Calculated band gap and density of crystals that contain zirconium

For 9 crystals that contain zirconium, the table gives band gap and density. The values come from r2SCAN+rVV10 calculations that I run in the unnamed code. No calculation goes into the mean atomic mass. The formula fixes it.

```
crystal  structure  mean atomic mass (u)  band gap (eV)  density (g/cm³)
ZrO2      P4_2/nmc                 41.07            4.6              6.1
ZrCl4         P2/c                 46.60            3.9              2.8
ZrSn2O4        I-4                 56.09            1.2              4.3
ZrSnI6         R-3                121.42            1.2              5.1
Zr2Se3S         Pm                 75.24            0.7              5.0
ZrB2        P6/mmm                 37.61            0.0              6.1
ZrC      rock salt                 51.62            0.0              6.6
Zr3O        P6_322                 72.42            0.0              6.8
ZrN      rock salt                 52.62            0.0              7.3
```

ZrCl4 has the lowest density, 2.8 g/cm³, and ZrN the highest, 7.3 g/cm³. I see a tendency for the band gap to be smaller in crystals whose density is higher. Compare ZrO2 with ZrSn2O4. The density is 6.1 g/cm³ for ZrO2 and 4.3 g/cm³ for ZrSn2O4. The band gap is 4.6 eV and 1.2 eV. So ZrO2 has the higher density and yet the larger band gap.